Using the unnamed code with PBE, we calculated the longitudinal speed of sound, lattice parameter a, elastic constant C44 and bulk modulus for 8 crystals of space group Pa-3. The table shows what came out.

| crystal | longitudinal speed of sound (km/s) | a (Å) | C44 (GPa) | bulk modulus (GPa) |
|---|---|---|---|---|
| OsS2 | 6.4 | 5.662 | 111.40 | 195 |
| RuS2 | 7.4 | 5.649 | 96.89 | 173 |
| FeS2 | 8.2 | 5.403 | 112.51 | 157 |
| RuTe2 | 5.0 | 6.465 | 64.87 | 113 |
| PtTe2 | 3.6 | 6.687 | 30.08 | 92 |
| PdSe2 | 3.9 | 6.268 | 24.29 | 84 |
| MoTe2 | 4.2 | 6.762 | 32.15 | 82 |
| MnTe2 | 3.4 | 6.685 | 20.30 | 47 |

OsS2 has the highest bulk modulus here, 195 GPa, while MnTe2 has the lowest bulk modulus, 47 GPa. As a rule of thumb for this table, the elastic constant C44 is higher in crystals whose bulk modulus is higher. OsS2 and FeS2 go against this. Although OsS2 has the higher bulk modulus of the two, 195 GPa against 157 GPa, its elastic constant C44 is lower, 111.40 GPa against 112.51 GPa. Taking only the 3 crystals that contain sulfur, we get a mean bulk modulus of 175 GPa. The other crystals give 84 GPa.